Here we compare 11 films with (11-20) faces. For each, the table gives the band gap, ionisation energy and electron affinity. These were calculated with PBE+D3(BJ), using SIESTA 5.4.2. The atomic positions and cells had already been relaxed with PBEsol.

```
crystal              crystal structure                    film  band gap (eV)  ionisation energy (eV)  electron affinity (eV)
Al4Ga2Sb3P3(11-20)                   –   9 Å, P at the surface           0.67                    4.91                    4.24
In2AsP(11-20)                      R3m                  10.6 Å           1.01                    4.94                    3.93
Be2CdHgS4(11-20)                  P3m1                   5.6 Å           2.25                    5.80                    3.54
CdHg4Te4Se(11-20)                  R3m                   9.1 Å           1.07                    4.97                    3.90
Na3I2Br(11-20)                   P-6m2                   6.5 Å           3.77                    5.60                    1.83
GaAlAs2(11-20)                    P3m1                   8.0 Å           1.51                    5.28                    3.77
Cs2SnF6(11-20)                   P-3m1                  12.6 Å           5.09                    7.62                    2.53
GaInSb2(11-20)                    P3m1                   6.7 Å           0.54                    4.75                    4.21
Al5Sb4As(11-20)                    R3m                   4.3 Å           1.54                    5.04                    3.50
MgZnSeS(11-20)                     R3m                   8.0 Å           2.75                    6.03                    3.29
Al4Ga2Bi3Sb3(11-20)                  –  9 Å, Bi at the surface           0.54                    4.11                    3.57
```

The ionisation energy and the band gap tend to go together. A higher ionisation energy mostly comes with a larger band gap. An exception appears with Be2CdHgS4(11-20) and Na3I2Br(11-20). Of the two, Be2CdHgS4(11-20) has the higher ionisation energy: 5.80 eV versus 5.60 eV. Its band gap, however, is smaller: 2.25 eV versus 3.77 eV. Consider the 4 crystals that contain antimony. Their ionisation energy averages 4.70 eV. For all other crystals, the average is 5.75 eV. Cs2SnF6(11-20) has the highest ionisation energy here, 7.62 eV. Al4Ga2Bi3Sb3(11-20) has the lowest, 4.11 eV.